## Maximum zone-centre phonon frequency without LO shift, minimum optical phonon frequency and volume per atom of crystals of three elements

For 19 crystals of three elements, the table gives the maximum zone-centre phonon frequency without LO shift, minimum optical phonon frequency and volume per atom as obtained from LDA calculations carried out with VASP.

```
crystal,structure,"max. phonon at Γ, no LO shift (cm⁻¹)",min. optical phonon at Γ (cm⁻¹),volume per atom (Å³)
ZrHfS4,P-4m2,381,-60,19.47
TiSnO4,Cmmm,783,-40,11.03
NaAu3S2,Fd-3m,332,-37,19.29
Hg3SeS2,I-4m2,267,21,25.91
Ga2InSb3,Imm2,219,45,29.67
In2CdTe4,I-4,179,46,33.36
ZnCd3S4,P-43m,309,56,22.59
CdSnN2,R3m,657,68,15.33
SrZn2Ag2,I4/mmm,195,68,20.07
AlCuIr2,P4/mmm,329,74,12.84
Ga4AsP3,Pmm2,381,78,20.21
LiAlAu2,Heusler,387,86,14.58
BPO4,P3_121,1276,89,9.36
Sc4InN5,R-3m,651,104,11.19
LaSc3N,Pm-3m,337,111,18.76
NaZn2Al2,I4/mmm,373,112,18.08
Ga2NiRu,P4/mmm,247,125,12.35
HfTi2Fe,P4/mmm,287,131,14.99
LiGa2Ir,Heusler,386,155,13.29
```

The largest volume per atom in the table belongs to In2CdTe4 (33.36 Å³), the smallest to BPO4 (9.36 Å³). If the crystals are compared in pairs, the one with the larger volume per atom mostly has the lower maximum zone-centre phonon frequency without LO shift. ZrHfS4 and Ga2NiRu show that the rule can fail. The volume per atom is larger for ZrHfS4 (19.47 Å³) than for Ga2NiRu (12.35 Å³), whereas the maximum zone-centre phonon frequency without LO shift is higher for ZrHfS4 (381 cm⁻¹) than for Ga2NiRu (247 cm⁻¹). Among the entries, 3 crystals contain indium. Their volume per atom averages 24.74 Å³, while the others average 16.76 Å³. A negative entry in this table should not be read as a frequency below zero. By convention it marks an imaginary frequency, and an imaginary frequency tells us that the structure is not stable in this form.